Molybdenum vacancies: density of states near the Fermi level and defect formation energy

For this part of the report we calculated the density of states near the Fermi level and defect formation energy of 7 molybdenum vacancies using r2SCAN+D3(BJ) in VASP, and the results are collected in the table.

```
crystal     crystal structure                                      defect  DOS within 0.4 eV of the Fermi level (states/eV per atom)  defect formation energy (eV)
ReMo3S8                  Pmm2  Mo vacancy (site 3 of 3), cell of 23 atoms                                                       0.59                           6.9
TaMoS4                  P-6m2                Mo vacancy, cell of 23 atoms                                                       0.65                           7.1
TaWMo2S8                 Imm2                Mo vacancy, cell of 23 atoms                                                       0.36                           6.5
NbWMo2S8                 Imm2                Mo vacancy, cell of 23 atoms                                                       0.37                           6.5
Ta2Mo2Se7S               P3m1  Mo vacancy (site 1 of 2), cell of 35 atoms                                                       0.58                           5.7
TaWMoS6                  P3m1                Mo vacancy, cell of 35 atoms                                                       0.34                           6.5
ZrWMo2S8                 Pmm2  Mo vacancy (site 1 of 2), cell of 23 atoms                                                       0.17                           4.3
```

When we compare the density of states near the Fermi level with the defect formation energy, we see that a higher density of states near the Fermi level usually comes with a higher defect formation energy. One case that goes against this is the Mo vacancy in Ta2Mo2Se7S compared with the Mo vacancy in TaWMo2S8. With a density of states near the Fermi level of 0.58 states/eV per atom against 0.36 states/eV per atom, the Mo vacancy in Ta2Mo2Se7S has the higher density of states near the Fermi level, but its defect formation energy of 5.7 eV is lower than the 6.5 eV of the Mo vacancy in TaWMo2S8. We split the table into the 4 crystals that contain tungsten and the others. The mean density of states near the Fermi level is 0.31 states/eV per atom for the first group and 0.61 states/eV per atom for the second. We consider neutral defects only, with energies taken relative to the pure elements as the source and sink of atoms.